### Volume per atom and effective hole mass of crystals that contain tin

This table covers 6 crystals that contain tin. Its columns give the volume per atom and effective hole mass. The numbers come from PBEsol calculations run in GPAW. The column with the mean atomic mass needs no calculation. You can get it from the formula alone.

| crystal | structure | volume per atom (Å³) | mean atomic mass (u) | hole mass (mₑ) |
|---|---|---|---|---|
| Ge3SnO8 | Immm | 10.145 | 38.7 | 1.32 |
| BaZrTiSnO6 | F-43m | 13.223 | 49.1 | 0.81 |
| ZrTiSnPbO6 | Pmm2 | 13.494 | 56.1 | 0.48 |
| Zn2Sn2AsP3 | C2 | 22.912 | 67.0 | 0.14 |
| SiSn | zinc blende | 26.909 | 73.4 | 0.09 |
| Li2SnTe3 | Cc | 31.707 | 85.9 | 0.39 |

- Which crystal has the largest volume per atom? The answer is Li2SnTe3, with 31.707 Å³. The smallest volume per atom is found for Ge3SnO8, with 10.145 Å³.
- Sort the crystals by volume per atom. Then sort them by mean atomic mass. Both lists come out exactly the same.
- Let us compare averages. The 3 crystals that contain oxygen have a mean volume per atom of 12.287 Å³. The rest have a mean volume per atom of 27.176 Å³.